# Results for crystals that contain oxygen: band gap and volume per atom

The following table gives calculated values of the band gap and volume per atom for 11 crystals that contain oxygen. All calculations were carried out with PW91 in SIESTA 5.4.2.

| crystal | structure | band gap (eV) | volume per atom (Å³) |
|---|---|---|---|
| BC2O | P222_1 | 0.000 | 7.2 |
| ZnO | rock salt | 0.927 | 10.0 |
| HfO2 | Pca2_1 | 4.268 | 11.4 |
| Sr2H3NO6 | P-62m | 2.638 | 11.5 |
| HfO2 | P2_1/c | 3.940 | 11.8 |
| NbPO5 | P4/nmm | 3.083 | 12.4 |
| MgZnO2 | Cmmm | 2.007 | 12.9 |
| Zn3CdO4 | P3m1 | 0.262 | 13.2 |
| Si3GeO8 | P-4 | 5.002 | 14.6 |
| Re2MoO9 | Cmmm | 0.000 | 14.9 |
| CdO | wurtzite | 0.000 | 17.0 |

The largest volume per atom in the table was that of CdO, 17.0 Å³, and the smallest was that of BC2O, 7.2 Å³. No clear relation between the band gap and the volume per atom appeared in this table.